## Elastic constant C13, volume per atom and elastic constant C33 across crystals that contain cadmium

The table lists the elastic constant C13, volume per atom and elastic constant C33 of 13 crystals that contain cadmium, calculated with PET-OMAD-S in UPET.

| crystal | C13 (GPa) | volume per atom (Å³) | C33 (GPa) |
|---|---|---|---|
| Zn3CdSe4 (P3m1) | 36.28 | 23.757 | 113 |
| Zn3CdS4 (P3m1) | 45.06 | 20.524 | 137 |
| CdIr4 (R-3m) | 146.95 | 14.802 | 459 |
| Cd4HgS5 (P3m1) | 44.07 | 24.863 | 94 |
| Sr2TlCdHg4 (R-3m) | 28.50 | 25.677 | 60 |
| NaCdSb (P4/nmm) | 16.52 | 26.971 | 46 |
| CdSO4 (I-4) | 13.89 | 17.823 | 16 |
| AlGaCdTe4 (I-4) | 24.05 | 31.543 | 47 |
| Be3Cd3Se5S (P3m1) | 40.00 | 21.691 | 145 |
| CaCd2BiAs (P3m1) | 26.62 | 26.538 | 61 |
| InCdSbS (R3m) | 30.43 | 29.721 | 84 |
| AlGaCdS4 (I-4) | 32.77 | 22.105 | 55 |
| Zn3CdO4 (P3m1) | 102.02 | 12.781 | 215 |

The elastic constant C33 ranges from 16 GPa for CdSO4 up to 459 GPa for CdIr4. A higher elastic constant C13 usually goes with a higher elastic constant C33 in this set. Compare AlGaCdS4 and CaCd2BiAs. The elastic constant C13 of AlGaCdS4 is higher, 32.77 GPa against 26.62 GPa, yet its elastic constant C33 of 55 GPa is lower than the 61 GPa of CaCd2BiAs. Down the group, the elastic constant C33 drops steadily: Zn3CdO4 215 GPa, Zn3CdS4 137 GPa, Zn3CdSe4 113 GPa.